## Longitudinal speed of sound and elastic constant C12 of crystals of space group P6_3/mmc: calculated values

The longitudinal speed of sound and elastic constant C12 of 9 crystals of space group P6_3/mmc are given below. These values come from calculations with PBEsol in VASP 6.6.1.

```
crystal  longitudinal speed of sound (km/s)  C12 (GPa)
Mg3In                                  4.15         33
SrAlSn                                 4.29         30
CaMoN2                                 8.56        153
Ti2RuC                                 6.79        134
BaNa2                                  2.71          6
Na3Bi                                  2.93         15
Ti3InN2                                7.30         82
Zr2RuC                                 6.08        102
Hf2RuC                                 5.02        108
```

Next we compare the elastic constant C12 with the longitudinal speed of sound. Crystals with a higher elastic constant C12 mostly have a higher longitudinal speed of sound as well. An example against the trend is Hf2RuC compared with Ti3InN2. With 108 GPa against 82 GPa, Hf2RuC has the higher elastic constant C12. Its longitudinal speed of sound, however, is lower: 5.02 km/s against 7.30 km/s.